# Crystals of space group R-3m: calculated volume per atom and formation energy

We used the unnamed code with HSE06 to calculate the volume per atom and formation energy of 8 crystals of space group R-3m, and the table summarizes what came out.

| crystal | volume per atom (Å³) | formation energy (eV/atom) |
|---|---|---|
| AlAgO2 | 11.03 | -2.03 |
| AlGaCu2O4 | 10.47 | -1.80 |
| AlGaAg2O4 | 11.53 | -1.65 |
| AlGaAu2O4 | 11.58 | -1.55 |
| AlFeAu2O4 | 11.76 | -1.48 |
| PdRhO2 | 11.88 | -0.77 |
| Nb2Fe3Mo | 13.40 | 0.73 |
| Sn4C3O | 13.89 | 0.84 |

As a rule, though not in every case, the crystals with a larger volume per atom are also those with a higher formation energy. A counterexample is AlAgO2, whose volume per atom (11.03 Å³) is larger than that of AlGaCu2O4 (10.47 Å³) but whose formation energy (-2.03 eV/atom) is lower than the value for AlGaCu2O4 (-1.80 eV/atom). For the 5 crystals that contain aluminium, the mean formation energy comes to -1.70 eV/atom, and for the rest it comes to 0.27 eV/atom.